### Listing of work function and density of states near the Fermi level for films with (100) faces

Below are 9 films with (100) faces with their work function and density of states near the Fermi level, each calculated in the unnamed plane-wave code using HISS. The crystal structures come from an earlier relaxation with r2SCAN.

| crystal | crystal structure | film | work function (eV) | DOS within 0.2 eV of the Fermi level (states/eV per atom) |
|---|---|---|---|---|
| V8N(100) | P4_2/mnm | 12.9 Å | 4.811 | 0.66 |
| Al3Ru4Mo(100) | I4/mmm | 6.4 Å | 4.799 | 0.40 |
| ScPd7As2(100) | I4/mmm | 6.0 Å | 4.405 | 0.25 |
| Ta8Pd(100) | I4/mmm | 19.3 Å | 3.811 | 0.66 |
| Nb5W2(100) | I4/mmm | 4.8 Å | 3.562 | 0.59 |
| Nb2Ni(100) | I4/mcm | 12.3 Å | 3.545 | 0.75 |
| CaNiGe(100) | P4/nmm | 8.3 Å | 3.308 | 0.45 |
| LaTiO3(100) | Pnma | 11.2 Å | 3.011 | 0.31 |
| Hf2Si(100) | I4/mcm | 13.0 Å | 2.723 | 0.39 |

Of all entries, Nb2Ni(100) has the highest density of states near the Fermi level, 0.75 states/eV per atom, and ScPd7As2(100) the lowest, 0.25 states/eV per atom. Sorted by work function, the crystals show no clear pattern in density of states near the Fermi level. With almost equal work functions (4.811 eV and 4.799 eV), V8N(100) and Al3Ru4Mo(100) still differ clearly in density of states near the Fermi level: 0.66 states/eV per atom against 0.40 states/eV per atom.